# Results for films with (11-20) faces: surface energy and mean nearest-neighbour distance

The table below lists the surface energy and mean nearest-neighbour distance of 8 films with (11-20) faces, calculated with SevenNet-0+D3(BJ) in SevenNet.

```
crystal           crystal structure   film  surface energy (J/m²)  mean nearest-neighbour distance (Å)
LiAlO2(11-20)                  R-3m  7.0 Å                  2.416                                1.879
Ga2CuAgO4(11-20)              P-6m2  7.5 Å                  1.186                                1.918
La3YO6(11-20)                  P3m1  7.7 Å                  1.216                                2.269
ScCuS2(11-20)                  P3m1  7.5 Å                  0.992                                2.292
Al5As2P3(11-20)                 R3m  4.0 Å                  0.816                                2.345
CdZnS2(11-20)                  P3m1  5.9 Å                  0.565                                2.348
Cs2O(11-20)                    R-3m  6.2 Å                  0.328                                2.585
GaAlSb2(11-20)                 P3m1  4.3 Å                  0.524                                2.639
```

The largest mean nearest-neighbour distance in the table belongs to GaAlSb2(11-20) and the smallest mean nearest-neighbour distance to LiAlO2(11-20). On the whole, the surface energy falls as the mean nearest-neighbour distance rises: where the mean nearest-neighbour distance is larger, the surface energy is mostly lower. One exception is La3YO6(11-20), whose mean nearest-neighbour distance of 2.269 Å is larger than the 1.918 Å of Ga2CuAgO4(11-20), whilst its surface energy, 1.216 J/m², is higher than 1.186 J/m².